The table below lists the density of states near the Fermi level, distance to the site's neighbours and change in volume per atom of 12 point defects in crystals that contain silver, all calculated with PBEsol in VASP.

| crystal | crystal structure | defect | DOS within 0.4 eV of the Fermi level (states/eV per atom) | mean distance to neighbours (Å) | change in volume (%) |
|---|---|---|---|---|---|
| Zr3Ag | P4/mmm | 4.17% Sc, −1% biaxial strain in the (001) plane | 1.239 | 3.072 | 0.13 |
| ZrAg | R-3m | Sc-doped, cell of 32 atoms | 0.926 | 3.020 | 0.19 |
| Hf2Ag | I4/mmm | 5.56% Sc | 0.491 | 3.064 | 0.03 |
| AgO | P4_2/mmc | 6.25% N | 0.468 | 2.064 | −0.55 |
| In3Ag | P6_3/mmc | Ni-doped, cell of 24 atoms | 0.432 | 2.776 | −2.43 |
| CuAgPt | P3m1 | 11.1% Au | 0.384 | 2.768 | 0.65 |
| MgCd4Ag5 | P4/mmm | 20% Pd | 0.286 | 2.992 | −1.82 |
| Ag3Sb | Pmmn | 12.5% Si, +2% biaxial strain in the (010) plane | 0.259 | 2.904 | −0.98 |
| Al6CoCu2Ag | P3m1 | Cd-doped, cell of 30 atoms | 0.244 | 2.761 | 2.91 |
| MnAg2SiO4 | P-3m1 | 12.5% Pb, +3% biaxial strain in the (0001) plane | 0.232 | 2.857 | −0.98 |
| AlAgTe2 | P3m1 | Zn-doped, cell of 36 atoms | 0.210 | 2.648 | −0.19 |
| Ag5Pb2O6 | P-31m | 25% As | 0.091 | 1.883 | −3.28 |

The density of states near the Fermi level spans from 0.091 states/eV per atom for Ag5Pb2O6 with 25% As up to 1.239 states/eV per atom for Zr3Ag with 4.17% Sc. There is a general tendency for a higher density of states near the Fermi level to come with a larger distance to the site's neighbours, with some exceptions. Compare MnAg2SiO4 with 12.5% Pb with AgO with 6.25% N: the distance to the site's neighbours is larger for MnAg2SiO4 with 12.5% Pb (2.857 Å against 2.064 Å), while the density of states near the Fermi level is lower (0.232 states/eV per atom against 0.468 states/eV per atom). The distance to the site's neighbours hardly separates Sc-doped ZrAg from MgCd4Ag5 with 20% Pd (3.020 Å against 2.992 Å), while the density of states near the Fermi level does, at 0.926 states/eV per atom and 0.286 states/eV per atom.